Band gaps of crystals of space group R3m that contain nitrogen

We calculated the band gaps for 7 crystals of space group R3m that contain nitrogen, using mBJ in VASP 6.6.1, and collected the results in the table that follows. Before any of this, the structures had been relaxed with a different method, PBE. The mean atomic mass is just the formula worked out, not something the calculations produce.

| crystal | band gap (eV) | mean atomic mass (u) |
|---|---|---|
| GaIn4N5 | 0.7 | 59.90 |
| ZnSnN2 | 0.0 | 53.03 |
| YSc2InN4 | 1.7 | 43.71 |
| YAlN2 | 3.0 | 35.98 |
| TiGe2N4 | 2.3 | 35.59 |
| Ge2SiN4 | 3.2 | 32.77 |
| Si2GeN4 | 3.8 | 26.40 |

If you sort by band gap, the mean atomic masses tend to drop as you go, so a larger band gap mostly goes with a lower mean atomic mass. The tendency does not hold for every pair. GaIn4N5 has the larger band gap (0.7 eV against 0.0 eV for ZnSnN2), yet its mean atomic mass of 59.90 u is higher than that of ZnSnN2, at 53.03 u. If you split the table, the 3 crystals that contain germanium come to a mean band gap of 3.1 eV, and the rest to 1.4 eV.